Calculated bulk modulus, elastic constant C11 and volume per atom of crystals of three elements

The table lists bulk modulus, elastic constant C11 and volume per atom for 15 crystals of three elements, calculated with PET-MAD-S 1.6 in UPET.

| crystal | structure | bulk modulus (GPa) | C11 (GPa) | volume per atom (Å³) |
|---|---|---|---|---|
| MgSnBi2 | R3m | 29.00 | 54.5 | 37.5 |
| BaAlGa | P-6m2 | 38.81 | 83.1 | 29.7 |
| ZnTlGe | P6_3mc | 42.53 | 82.7 | 25.4 |
| Li2GeN2 | I4/mmm | 45.46 | 67.9 | 14.6 |
| Ca2ClF3 | R3m | 52.27 | 98.5 | 16.8 |
| ZnCdSe2 | R3m | 52.90 | 81.9 | 25.7 |
| Pb3SeS2 | P-3m1 | 53.28 | 86.3 | 27.7 |
| LaCdHg2 | Heusler | 64.48 | 84.7 | 24.8 |
| Pt4Pb7Sb | R3 | 75.95 | 91.0 | 25.5 |
| Al6AsP5 | P3m1 | 77.60 | 148.2 | 20.9 |
| Cu4SnP4 | P-43m | 87.88 | 107.1 | 18.2 |
| Zr3Mo3Bi2 | R32 | 147.37 | 244.0 | 19.6 |
| Sc5PN4 | I4/m | 159.14 | 347.4 | 12.7 |
| GaAlN2 | P-4m2 | 198.25 | 400.1 | 10.9 |
| TaSiC2 | P-4m2 | 207.88 | 365.6 | 12.2 |

Bulk modulus ranges from 29.00 GPa for MgSnBi2 to 207.88 GPa for TaSiC2. A higher bulk modulus tends to go with a higher elastic constant C11. LaCdHg2 and Ca2ClF3 break the pattern. The bulk modulus of LaCdHg2 is higher (64.48 GPa against 52.27 GPa), but its elastic constant C11 is lower (84.7 GPa against 98.5 GPa).